# Results for crystals of space group P-6m2: density of states near the Fermi level and Fermi velocity

Each of the 8 crystals of space group P-6m2 in the table has its density of states near the Fermi level and Fermi velocity listed, as calculated with PBEsol in VASP.

\begin{tabular}{lrr}
\hline
crystal & DOS within 0.2 eV of the Fermi level (states/eV per atom) & mean Fermi velocity (×10⁵ m/s) \\
\hline
ZrTi2 & 1.153 & 2.407 \\
V3N & 1.074 & 2.303 \\
LuZrHf2 & 0.873 & 2.775 \\
V2SeS & 0.856 & 3.079 \\
NiAg3 & 0.584 & 5.243 \\
Al3Ir & 0.400 & 5.942 \\
CaAlSi & 0.340 & 6.632 \\
TiNbC2 & 0.289 & 5.881 \\
\hline
\end{tabular}

In most pairs, the crystal with the higher density of states near the Fermi level has the lower Fermi velocity. An exception appears with ZrTi2 (density of states near the Fermi level 1.153 states/eV per atom, Fermi velocity 2.407 ×10⁵ m/s) and V3N (density of states near the Fermi level 1.074 states/eV per atom, Fermi velocity 2.303 ×10⁵ m/s): the crystal with the higher density of states near the Fermi level, ZrTi2, has the higher Fermi velocity. No crystal here exceeds the density of states near the Fermi level of ZrTi2, which is 1.153 states/eV per atom, and none falls below that of TiNbC2, which is 0.289 states/eV per atom.